Calculated minimum direct gap and mean nearest-neighbour distance for crystals that contain tungsten

We calculate the minimum direct gap and mean nearest-neighbour distance of 15 crystals that contain tungsten with r2SCAN+D3(BJ), using the unnamed plane-wave code, and collect the results below.

```
crystal	minimum direct gap (eV)	mean nearest-neighbour distance (Å)
HfW2O8 (P-3m1)	4.30	1.7910
WSnO5 (I4mm)	2.97	1.8500
Cu2WS4 (P-42m)	1.90	2.2509
WS2 (P6_3/mmc)	1.90	2.4042
WSeS (P6_3mc)	1.77	2.4480
WMoSeS3 (Pm)	1.64	2.4213
WMoSe2S2 (P3m1)	1.48	2.4463
WTeSe (P6_3mc)	1.40	2.5991
WMoSe4 (Pmma)	1.34	2.5245
W2Se3S (P3m1)	1.33	2.4884
WMoTe2Se2 (P3m1)	1.19	2.5977
WMoTe4 (Cm)	1.14	2.7184
TiWO5 (I4mm)	1.09	1.8396
W2Se3S (P-3m1)	0.97	2.4885
WTeSe (P-6m2)	0.62	2.6269
```

Crystals with a larger mean nearest-neighbour distance mostly have a smaller minimum direct gap. Compare WSeS and TiWO5. The mean nearest-neighbour distance of WSeS is larger, 2.4480 Å against 1.8396 Å, yet its minimum direct gap of 1.77 eV is larger than the 1.09 eV of TiWO5.

At 4.30 eV, the minimum direct gap of HfW2O8 is the largest in the set. WTeSe (P-6m2) has the smallest, 0.62 eV. With a mean nearest-neighbour distance of 1.8500 Å for WSnO5 and 1.8396 Å for TiWO5, the two match closely, yet their minimum direct gaps differ clearly: 2.97 eV against 1.09 eV. Splitting the table, the 3 crystals that contain oxygen give a mean minimum direct gap of 2.79 eV, the remaining ones 1.39 eV.